Values of change in volume per atom and distance to the site's neighbours obtained for point defects in crystals that contain silicon

Calculations with r2SCAN in VASP 6.6.1 gave the change in volume per atom and distance to the site's neighbours of 14 point defects in crystals that contain silicon, which are collected in the table below.

```
crystal      crystal structure                      defect  change in volume (%)  mean distance to neighbours (Å)
Pd2Pt2Si3Ge                 Pm                    16.7% Ga                   0.4                           2.6667
ZrTaSi2                   R-3m  Ti-doped, cell of 28 atoms                  −1.2                           2.5866
Si5Ge3Sn2                  R3m                    16.7% Sb                  −0.1                           2.5822
Si4Ge7Sn                  P3m1  Al-doped, cell of 36 atoms                   0.4                           2.5357
Si                         R-3                    12.5% As                   2.4                           2.4612
SrAuSi3                   I4mm  Pd-doped, cell of 25 atoms                  −0.9                           2.4398
SiGe3                     P3m1                     12.5% P                   0.2                           2.4269
Si7Ge                       R3  Ga-doped, cell of 32 atoms                  −0.1                           2.4265
ZrIr2MoSi2              Pmn2_1  Ni-doped, cell of 24 atoms                  −1.0                           2.4088
SiC                   wurtzite  Sb-doped, cell of 48 atoms                   4.5                           2.3412
ZnCdSiGeO6                  R3  Cu-doped, cell of 40 atoms                  −2.0                           2.2112
Si5Ge7                      R3                     14.3% N                  −9.3                           2.0693
Si3SnO8                   Cmmm  Sb-doped, cell of 24 atoms                   9.4                           2.0657
Si7C                     P-43m  Li-doped, cell of 32 atoms                  −0.6                           2.0255
```

The distance to the site's neighbours ranged from 2.0255 Å for Li-doped Si7C to 2.6667 Å for Pd2Pt2Si3Ge with 16.7% Ga. Across these crystals, the change in volume per atom varied without any evident pattern with respect to the distance to the site's neighbours. The change in volume per atom of Si5Ge7 with 14.3% N was −9.3 % and that of Sb-doped Si3SnO8 was 9.4 %, a clear difference, while their distance to the site's neighbours was nearly equal at 2.0693 Å and 2.0657 Å.